Density, mean nearest-neighbour distance and maximum zone-centre phonon frequency without LO shift calculated for crystals that contain oxygen

Calculations with rVV10 in VASP 6.6.1 give the density, mean nearest-neighbour distance and maximum zone-centre phonon frequency without LO shift of the 13 crystals that contain oxygen listed in the table below.

| crystal | structure | density (g/cm³) | mean nearest-neighbour distance (Å) | max. phonon at Γ, no LO shift (cm⁻¹) |
|---|---|---|---|---|
| Pb2TeO | P-4m2 | 8.4 | 2.9588 | 130.7 |
| SnO | P4/nmm | 6.0 | 2.2699 | 428.4 |
| CdSnO2 | P4mm | 6.1 | 2.2544 | 456.9 |
| GePbO2 | P4/nmm | 7.2 | 2.2420 | 483.7 |
| ZnSnO2 | P4mm | 5.2 | 2.0955 | 503.4 |
| WO3 | ReO3 type | 6.8 | 1.9245 | 562.3 |
| TeO2 | Aea2 | 6.0 | 1.9588 | 567.4 |
| BaSnO3 | cubic perovskite | 6.8 | 2.2708 | 580.7 |
| MoO3 | P2_1/m | 4.6 | 1.7814 | 988.0 |
| SO2 | Aea2 | 2.1 | 1.4622 | 1189.8 |
| CO2 | rutile | 1.8 | 1.1766 | 2304.3 |
| H4CN2O | P-42_1m | 1.4 | 1.0862 | 3467.8 |
| H4CN2O | P2_12_12 | 1.5 | 1.0842 | 3477.6 |

As a broad tendency, the crystals with the larger mean nearest-neighbour distance are those with the lower maximum zone-centre phonon frequency without LO shift, but the tendency admits exceptions. One departure from the rule is found in BaSnO3, whose mean nearest-neighbour distance of 2.2708 Å is larger than the 2.2420 Å of GePbO2, while its maximum zone-centre phonon frequency without LO shift of 580.7 cm⁻¹ is higher than the 483.7 cm⁻¹ of GePbO2.